For 16 crystals that contain tin, we calculated the minimum optical phonon frequency, elastic constant C12, volume per atom and elastic constant C33 with SevenNet-0, using SevenNet. The results are given below.

| crystal | min. optical phonon at Γ (cm⁻¹) | C12 (GPa) | volume per atom (Å³) | C33 (GPa) |
|---|---|---|---|---|
| CdSnF4 (R-3m) | 35 | 73 | 15.20 | 110.7 |
| AgAu2Sn3 (R-3c) | 13 | 69 | 23.86 | 92.6 |
| SnSiO3 (R32) | -98 | 155 | 11.04 | 248.7 |
| SiGeSn2 (P3m1) | 47 | 34 | 28.78 | 82.0 |
| GeSn2N4 (R3m) | 85 | 108 | 12.61 | 297.5 |
| ZnCuSn2O6 (R3) | 67 | 151 | 11.79 | 180.0 |
| Hf2SiSnO8 (I-4m2) | 33 | 120 | 12.17 | 401.1 |
| Mn6InSnC2 (P4/mmm) | 47 | 151 | 12.04 | 254.8 |
| Sr2RuSnO6 (P4/mmm) | 48 | 86 | 13.32 | 249.4 |
| LiSnO3 (P4mm) | 95 | 48 | 13.71 | 205.7 |
| HfSi2SnO8 (I-4m2) | 135 | 65 | 11.06 | 438.0 |
| GaFe6Sn (P4/mmm) | 69 | 125 | 13.03 | 200.5 |
| Zr2SnPbO6 (R3m) | 40 | 93 | 15.30 | 133.7 |
| Y2CoSn8 (P4/mmm) | 20 | 54 | 24.50 | 74.7 |
| NaAg4Sn2 (R-3m) | 29 | 52 | 22.03 | 28.5 |
| HfZn2SnO6 (R3) | 79 | 145 | 11.80 | 232.1 |

Crystals with a larger volume per atom tend to have a lower elastic constant C12. GaFe6Sn departs from this trend. Its volume per atom is larger than that of HfSi2SnO8 (13.03 Å³ against 11.06 Å³), yet its elastic constant C12 is higher (125 GPa against 65 GPa). SnSiO3 and HfSi2SnO8 have nearly the same volume per atom (11.04 Å³ and 11.06 Å³) but clearly different values of the elastic constant C12 (155 GPa and 65 GPa).

Any negative frequency in the phonon table corresponds to an imaginary mode. Such a mode means that the structure is not stable as given.